**Calculated band gaps of crystals that contain selenium**

The 9 crystals that contain selenium in the table are listed with their band gaps. These were obtained from calculations with HSE06 in PySCF 2.15.1. Before these calculations, the structures were relaxed with PBEsol. The column of mean atomic mass is derived from the formula and is not a result of the calculations.

| crystal | structure | band gap (eV) | mean atomic mass (u) |
|---|---|---|---|
| CdHgTeSe | P3m1 | 0.2 | 129.9 |
| Pb4Se3S | P4/mmm | 0.5 | 137.2 |
| Cd2HgSe3 | I-4m2 | 0.6 | 110.4 |
| LiIn3As2Se2 | P-4m2 | 0.9 | 82.4 |
| CdPbSeS | R3m | 1.0 | 107.7 |
| CdSe | wurtzite | 1.3 | 95.7 |
| Zn2SeS | P3m1 | 2.4 | 60.4 |
| Zn2SeS | P-4m2 | 2.5 | 60.4 |
| CaSe | rock salt | 3.0 | 59.5 |

A higher mean atomic mass generally goes with a smaller band gap. Pb4Se3S and CdHgTeSe run against this tendency. Pb4Se3S has the higher mean atomic mass, 137.2 u against 129.9 u, but its band gap, 0.5 eV, is larger than the 0.2 eV of CdHgTeSe.

The largest band gap belongs to CaSe (3.0 eV), the smallest band gap to CdHgTeSe (0.2 eV). Averaged over the 4 crystals that contain cadmium, the band gap is 0.8 eV. Averaged over the others, it is 1.9 eV.